Here we give the volume per atom, formation energy and density of 17 crystals with the cubic Laves structure. The values come from PET-OMat-S calculations in UPET.

| crystal | volume per atom (Å³) | formation energy (eV/atom) | density (g/cm³) |
|---|---|---|---|
| BeCu2 | 12.04 | 0.351 | 6.26 |
| Cd2Bi | 26.09 | 0.123 | 9.20 |
| TaCu2 | 13.74 | 0.120 | 12.41 |
| NbCu2 | 13.90 | 0.101 | 8.76 |
| Hg2Pb | 27.97 | 0.071 | 12.04 |
| Cu2Sn | 15.99 | 0.053 | 8.51 |
| Au2Pb | 22.23 | −0.086 | 14.97 |
| TaV2 | 15.13 | −0.124 | 10.35 |
| SrRh2 | 19.48 | −0.227 | 8.34 |
| ThOs2 | 19.26 | −0.260 | 17.60 |
| LuCo2 | 14.62 | −0.293 | 11.09 |
| YNi2 | 15.31 | −0.428 | 7.46 |
| CaIr2 | 18.12 | −0.464 | 12.97 |
| LuAl2 | 19.43 | −0.487 | 6.52 |
| ScAl2 | 18.20 | −0.496 | 3.01 |
| LaRh2 | 19.01 | −0.678 | 10.04 |
| YIr2 | 18.14 | −0.818 | 14.44 |

The volume per atom ranges from 12.04 Å³ for BeCu2 to 27.97 Å³ for Hg2Pb. Knowing the density of a crystal here does not tell us much about its volume per atom.

We use a simple rule. Density equals mean atomic mass divided by volume per atom. For masses in u and volumes in Å³, the result times 1.6605 is in g/cm³. Of the crystals here, 4 contain copper. For them the mean volume per atom is 13.92 Å³, against 19.46 Å³ for the others.